# Energy above the bulk, mean nearest-neighbour distance and minimum direct gap: calculated values for sheets that contain tellurium

The 10 sheets that contain tellurium in this table are compared by energy above the bulk, mean nearest-neighbour distance and minimum direct gap. The calculations used r2SCAN+D3(BJ) and were run in VASP.

\begin{tabular}{lrrrr}
\hline
crystal & form & energy above the bulk (J/m²) & mean nearest-neighbour distance (Å) & minimum direct gap (eV) \\
\hline
W3MoTeS7 & 2 layers & 0.5 & 2.425 & 1.299 \\
InSbTe2Se & single layer & 0.3 & 2.923 & 0.943 \\
Mo4Te2SeS5 & 2 layers & 0.5 & 2.461 & 0.781 \\
HfPt3Te4Se4 & single layer & 0.4 & 2.597 & 0.771 \\
GaTlTeSe & 2 layers & 0.4 & 2.658 & 0.736 \\
BiSb3Te3Se3 & 2 layers & 0.3 & 2.888 & 0.561 \\
Sb4Te2Se3S & 2 layers & 0.4 & 2.838 & 0.502 \\
Hf3Te2Se3S & 2 layers & 0.3 & 2.665 & 0.437 \\
In2BiSbTe6 & 2 layers & 0.3 & 2.968 & 0.432 \\
NbRhTe2Se2 & single layer & 0.4 & 2.575 & 0.305 \\
\hline
\end{tabular}

As a rule, a higher energy above the bulk goes with a smaller mean nearest-neighbour distance, though not in every case. Sb4Te2Se3S and Hf3Te2Se3S run against this tendency. Although the energy above the bulk of Sb4Te2Se3S is higher, 0.4 J/m² as against 0.3 J/m², its mean nearest-neighbour distance (2.838 Å) is larger than that of Hf3Te2Se3S (2.665 Å). Of the crystals listed, In2BiSbTe6 has the largest mean nearest-neighbour distance, 2.968 Å, and W3MoTeS7 has the smallest, 2.425 Å.